# Calculated net spin moment per atom and mean nearest-neighbour distance for crystals that contain manganese

Below are calculated values of the net spin moment per atom and mean nearest-neighbour distance for 14 crystals that contain manganese, obtained with PBEsol in VASP 6.6.1.

| crystal | net moment per atom (μB) | mean nearest-neighbour distance (Å) |
|---|---|---|
| MgMnTeSe (Cm) | 0.00 | 2.738 |
| MnCoPt6 (P4/mmm) | 0.91 | 2.713 |
| NaMnAs (P4/nmm) | 0.00 | 2.664 |
| MnNi3Pt4 (P4mm) | 0.73 | 2.572 |
| Mn2TeSe (P-4m2) | 2.42 | 2.564 |
| Mn4Al5Fe (P4/mmm) | 0.83 | 2.525 |
| MnCdSe2 (Cm) | 0.00 | 2.519 |
| Mn3Ni3Sn2 (Amm2) | 0.88 | 2.506 |
| MnSe (Cmc2_1) | 0.00 | 2.460 |
| Mn3Ga (Cmcm) | 0.00 | 2.436 |
| MnAlSi (P4/nmm) | 0.53 | 2.428 |
| VMnInB2 (C2/m) | 0.08 | 2.073 |
| Mn3NiN (Pm-3m) | 1.38 | 2.018 |
| Mn3O4 (I4_1/amd) | 1.84 | 1.945 |

Within this table, the net spin moment per atom and the mean nearest-neighbour distance show no clear relation to each other.